Calculated formation energy, volume per atom and density of crystals of space group P6_3/mmc

The table below gives the formation energy, volume per atom and density of 9 crystals of space group P6_3/mmc, which I calculated with rVV10 in Quantum ESPRESSO.

| crystal | formation energy (eV/atom) | volume per atom (Å³) | density (g/cm³) |
|---|---|---|---|
| WSe2 | −0.456 | 21.2 | 8.9 |
| BAs | 0.396 | 19.0 | 3.8 |
| Ta2GaC | −0.471 | 14.6 | 12.6 |
| B3AsN2 | 0.454 | 12.6 | 3.0 |
| PbSe | −0.435 | 36.9 | 6.4 |
| GaMo2C | −0.088 | 13.7 | 8.3 |
| SiSe2 | 0.108 | 21.5 | 4.8 |
| BP | −0.074 | 16.6 | 2.1 |
| B3PN2 | −0.112 | 11.6 | 2.2 |

On the whole, the density falls as the formation energy rises, though not for every pair. SiSe2 and B3PN2 go against this: SiSe2 has the higher formation energy of the two (0.108 eV/atom against −0.112 eV/atom), yet its density is higher (4.8 g/cm³ against 2.2 g/cm³). At the top end of formation energy is B3AsN2 with 0.454 eV/atom. At the bottom end is Ta2GaC with −0.471 eV/atom.